The table below lists the effective hole mass and band gap of 7 crystals that contain scandium. All values were calculated with WC in FLEUR. The crystal structures used here had been relaxed beforehand with a different method, PBE.

| crystal | hole mass (mₑ) | band gap (eV) |
|---|---|---|
| Y2ScInN4 (I4/mmm) | 0.248 | 0.44 |
| ScAl2GaN4 (P4mm) | 0.311 | 0.73 |
| Y2ScAlN4 (I4/mmm) | 0.353 | 0.40 |
| YScAlN3 (Pmmm) | 0.410 | 0.49 |
| YScAlInN4 (Pmm2) | 0.619 | 1.34 |
| ScAlO3 (R3c) | 1.082 | 4.65 |
| ScInO3 (R3c) | 1.745 | 2.65 |

There is a general tendency for the band gap and the effective hole mass to rise together, so a larger band gap usually comes with a larger effective hole mass. Y2ScInN4 departs from this tendency: its band gap is larger than that of Y2ScAlN4 (0.44 eV against 0.40 eV), yet its effective hole mass is smaller (0.248 mₑ against 0.353 mₑ). Taking only the 4 crystals that contain yttrium, the mean band gap comes out as 0.67 eV, compared with 2.68 eV for the remaining ones.

The band gaps from WC are usually below the measured band gaps.